Calculated values of electron affinity and band gap are given below for 11 films that contain cadmium. All were obtained with PBE using CP2K. Prior to these calculations, all structures were relaxed using PBEsol.

```
crystal           crystal structure    film  electron affinity (eV)  band gap (eV)
Cd2SnO4(010)                   Pbam  14.9 Å                     5.3           0.55
CdS(10-10)                 wurtzite  10.7 Å                     4.4           1.54
Cd4HgSe4S(11-20)                R3m   8.6 Å                     4.3           1.31
CdSnSb2(11-20)                  R3m   4.6 Å                     4.2           0.74
MnCdTeSe(11-20)                 R3m   8.7 Å                     4.1           0.56
HfCdO3(11-20)                   R3c  11.0 Å                     4.0           2.35
Cd4Te2SeS(010)                   Cm   6.6 Å                     3.9           1.56
K2ZnCdBi2(11-20)              P-6m2   7.2 Å                     3.5           0.22
Zn4CdSe5(11-20)                 R3m   4.0 Å                     3.3           2.44
ZnCdAsI(11-20)                  R3m   4.4 Å                     3.2           2.45
RbYCdAs2(010)                Cmc2_1   7.5 Å                     2.9           0.46
```

No systematic connection is found between the band gap and the electron affinity of the crystals listed. The largest electron affinity in the table is found for Cd2SnO4(010) (5.3 eV), the smallest for RbYCdAs2(010) (2.9 eV).